The following table summarizes the volume per atom and transverse speed of sound of 9 crystals of space group P-6m2, as calculated with MACE 0.3.16 at the MACE-MPA-0 level.

| crystal | volume per atom (Å³) | transverse speed of sound (km/s) |
|---|---|---|
| InCo4Bi | 14.5 | 1.726 |
| Ni4Bi3Sb | 19.4 | 2.083 |
| AlInP2 | 22.5 | 2.595 |
| MnBC | 8.1 | 4.748 |
| TaAlCo6 | 11.9 | 2.575 |
| InCuSn2 | 24.4 | 1.294 |
| Sc2ZnGeO6 | 11.7 | 3.026 |
| InCu6Sn | 14.4 | 1.972 |
| MnFe7 | 10.2 | 3.202 |

A larger volume per atom is generally accompanied by a lower transverse speed of sound, although the trend is not strict. Contrary to this tendency, AlInP2 has a larger volume per atom than InCu6Sn (22.5 Å³ against 14.4 Å³), while its transverse speed of sound is higher (2.595 km/s against 1.972 km/s). The volume per atom ranges from 8.1 Å³ for MnBC to 24.4 Å³ for InCuSn2.